# The density and mean nearest-neighbour distance of crystals that contain copper, as calculated

The following table holds calculated values of the density and mean nearest-neighbour distance for 14 crystals that contain copper. The calculations were done with PBEsol in VASP 6.6.1. The mean atomic mass is listed for reference. It follows from the formula and is not a result of the calculations.

```
crystal,density (g/cm³),mean atomic mass (u),mean nearest-neighbour distance (Å)
Cu3SbTe4 (Pmm2),6.258,102.85,2.5699
TaCoCu (Cmcm),13.201,101.14,2.4859
Ta2Cu5Rh (Amm2),12.213,97.82,2.5495
Zr3Cu (Cu3Au type),7.287,84.30,3.0062
Fe5Co6CuPt2 (P4mm),11.142,77.61,2.4304
Cu3Pd (P4/mmm),10.084,74.26,2.5802
Ba2CuS3 (P-6),3.549,72.40,2.4661
Ni3Cu7Ag2 (P-4m2),9.672,69.72,2.5252
AlCuSe2 (R3m),4.793,62.12,2.3662
NiCu (C2),9.402,61.12,2.4594
In3Cu5O4 (Pm),6.596,60.52,1.9466
Cu2SeS (P3m1),5.615,59.53,2.2699
Sc2CuAgO4 (P2/m),5.153,40.67,1.9665
Al8CoCu3 (C222),4.548,38.79,2.4598
```

Of all crystals listed, Zr3Cu has the largest mean nearest-neighbour distance, at 3.0062 Å, and In3Cu5O4 the smallest, at 1.9466 Å. A tendency can be seen for the mean nearest-neighbour distance to be larger where the mean atomic mass is higher.

Against this tendency, TaCoCu has a higher mean atomic mass than Cu3Pd (101.14 u against 74.26 u) and still a smaller mean nearest-neighbour distance (2.4859 Å against 2.5802 Å). Likewise, Fe5Co6CuPt2 does not follow the tendency when set beside Ni3Cu7Ag2. At 77.61 u, its mean atomic mass is higher than the 69.72 u of Ni3Cu7Ag2, while its mean nearest-neighbour distance (2.4304 Å) is smaller than that of Ni3Cu7Ag2 (2.5252 Å).